We calculated the lattice parameter a, density and formation energy of 6 crystals of space group C222_1 that contain arsenic with PET-OMat-S, using UPET, and list them in the table.

```
crystal	a (Å)	density (g/cm³)	formation energy (eV/atom)
K4ZnAs2	5.9084	2.5	-0.44
Al3As2P	5.6537	3.2	-0.53
Al3SbAsP	5.8130	3.5	-0.38
In3AsP2	6.0355	4.8	-0.23
Ga2AgAsSeS	5.6539	5.0	-0.41
Ga3SbAs2	5.9151	5.2	-0.25
```

Among these crystals, Al3As2P has the smallest lattice parameter a, 5.6537 Å, and In3AsP2 the largest, 6.0355 Å. The lattice parameter a and the formation energy largely go together: a larger lattice parameter a usually comes with a higher formation energy. One exception is K4ZnAs2, which has a larger lattice parameter a than Al3SbAsP (5.9084 Å against 5.8130 Å) but a lower formation energy (−0.44 eV/atom against −0.38 eV/atom).